For this table we took 16 crystals of four elements and ran PET-OMAD-S calculations in UPET 0.3.1 to get their volume per atom, bulk modulus and shear modulus. The mean atomic mass column came from the formulas, not from the calculations.

| crystal | structure | mean atomic mass (u) | volume per atom (Å³) | bulk modulus (GPa) | shear modulus (GPa) |
|---|---|---|---|---|---|
| Mg6Te3Se2S | Pm | 59.9 | 28.762 | 40.6 | 13.14 |
| CdCu2SnSe4 | Aem2 | 84.3 | 24.148 | 56.7 | 16.34 |
| NbAlAgRu | F-43m | 82.2 | 15.466 | 175.6 | 16.35 |
| AlCd2AgSe4 | I-42m | 84.4 | 26.057 | 54.1 | 16.89 |
| Zn3CdTe3Se | R3m | 96.3 | 28.007 | 49.2 | 20.77 |
| Zn2CdSe2S | Cm | 72.2 | 22.975 | 61.6 | 24.05 |
| AlSb3As3P | Pm | 81.0 | 23.032 | 48.7 | 25.10 |
| Mg4Cu4Sn3Sb | P-43m | 69.1 | 19.372 | 69.0 | 37.47 |
| Ag3AuPd3Sb | Pmmm | 120.2 | 16.295 | 142.5 | 41.49 |
| Al2Ga2P3N | Amm2 | 37.5 | 17.629 | 92.3 | 50.70 |
| PdPtSiGe | Pmn2_1 | 100.6 | 15.322 | 159.4 | 57.65 |
| Hf6W6Bi3Sb | R3 | 182.7 | 18.905 | 165.7 | 65.52 |
| Sr3Ca3V4O14 | Cmmm | 33.8 | 11.626 | 165.3 | 89.77 |
| YScAl2N4 | R-3m | 30.5 | 10.470 | 203.8 | 125.16 |
| TiTa2W2C5 | C2/m | 83.8 | 10.463 | 309.7 | 158.22 |
| Hf3VC2N2 | R3m | 79.8 | 11.034 | 247.3 | 162.83 |

Mg6Te3Se2S stood out with the largest volume per atom of the set, 28.762 Å³, and TiTa2W2C5 with the smallest volume per atom, 10.463 Å³. Crystals whose bulk modulus was higher usually had a volume per atom that was smaller, with some exceptions. An exception we marked was NbAlAgRu. Its bulk modulus of 175.6 GPa was higher than the 165.3 GPa of Sr3Ca3V4O14, but its volume per atom of 15.466 Å³ came out larger than the 11.626 Å³ of Sr3Ca3V4O14. We grouped together the 5 crystals that contain selenium. Their volume per atom averaged 25.990 Å³, while the other crystals averaged 15.419 Å³.